**The elastic constant C11, elastic constant C44, elastic constant C12 and Young's modulus of crystals of two elements**

We calculated the elastic constant C11, elastic constant C44, elastic constant C12 and Young's modulus of 12 crystals of two elements. The calculations used PET-OMat-S and were run in UPET.

```
crystal,C11 (GPa),C44 (GPa),C12 (GPa),Young's modulus (GPa)
YTe (rock salt),145,2.72,18,43.4
Al7Pt (Fm-3m),154,23.89,48,87.5
HgS (zinc blende),60,25.96,41,46.2
ThAg2 (P6/mmm),138,26.53,69,79.9
ZrNi (CsCl type),143,32.74,128,52.4
CaGe2 (R-3m),102,37.32,26,84.8
Zr3N4 (I-43d),128,41.23,111,62.4
FeNi2 (P-6m2),276,64.74,129,201.1
CoO (rock salt),259,66.86,115,181.3
NiAg (P4/mmm),205,73.61,77,121.9
CoSi2 (fluorite),254,100.41,140,209.0
Mo3Ge (Pm-3n),386,108.53,147,290.1
```

In general, a higher elastic constant C44 goes with a higher elastic constant C12. NiAg and ZrNi go against this. NiAg has a higher elastic constant C44 (73.61 GPa against 32.74 GPa), yet its elastic constant C12 is lower (77 GPa against 128 GPa).